## Crystals of three elements compared by maximum zone-centre phonon frequency without LO shift, density and minimum optical phonon frequency

Given: the maximum zone-centre phonon frequency without LO shift, density and minimum optical phonon frequency of 7 crystals of three elements, as calculated with SevenNet-0 in SevenNet. Unlike the other columns, the mean atomic mass comes from the formula, not from the calculations.

```
crystal,structure,"max. phonon at Γ, no LO shift (cm⁻¹)",density (g/cm³),mean atomic mass (u),min. optical phonon at Γ (cm⁻¹)
HfAu7Pt,Imm2,130,17.9,194.7,42
NaBiO3,R3c,580,6.7,56.0,134
MgFeGe,P-62m,258,5.6,50.9,101
MgZnSe2,P-4m2,265,4.1,61.9,77
Si5SnC6,P3m1,849,4.0,27.6,86
ScGaO3,cubic perovskite,557,4.0,32.5,-215
AlPO4,I-4,1083,2.1,20.3,106
```

Where the density is higher, the mean atomic mass tends to be higher as well. NaBiO3 and MgZnSe2 go against it. Although the density of NaBiO3 (6.7 g/cm³) is higher than that of MgZnSe2 (4.1 g/cm³), its mean atomic mass (56.0 u) is lower than the 61.9 u of MgZnSe2. MgZnSe2 has the heavier atoms yet is the less dense of the two. The reason is that they take up more room: the volume per atom is 25.3 Å³ for MgZnSe2 against 13.9 Å³ for NaBiO3. At 17.9 g/cm³, the density of HfAu7Pt is the highest. At 2.1 g/cm³, that of AlPO4 is the lowest. Read each negative value in the table as an imaginary frequency. If one appears, the structure is not stable as given.